Calculated values only: volume per atom, band gap and lattice parameter b of 6 crystals of space group Imm2 that contain bromine, obtained with the unnamed plane-wave code at the PBEsol level.

| crystal | volume per atom (Å³) | band gap (eV) | b (Å) |
|---|---|---|---|
| NaLi3AgBr2Cl3 | 19.967 | 2.9 | 5.51 |
| Na2Li2AgBr2Cl3 | 20.924 | 2.8 | 5.56 |
| Na3LiAgBr2Cl3 | 21.916 | 2.7 | 5.61 |
| Au4BrCl3 | 25.450 | 1.5 | 6.94 |
| Au4Br3Cl | 27.036 | 1.6 | 7.04 |
| In2BiBr | 30.053 | 0.0 | 4.48 |

In general, the band gap falls as the volume per atom rises, with a few departures. Au4Br3Cl and Au4BrCl3 go against this: Au4Br3Cl has the larger volume per atom (27.036 Å³ against 25.450 Å³), yet its band gap is larger, 1.6 eV against 1.5 eV.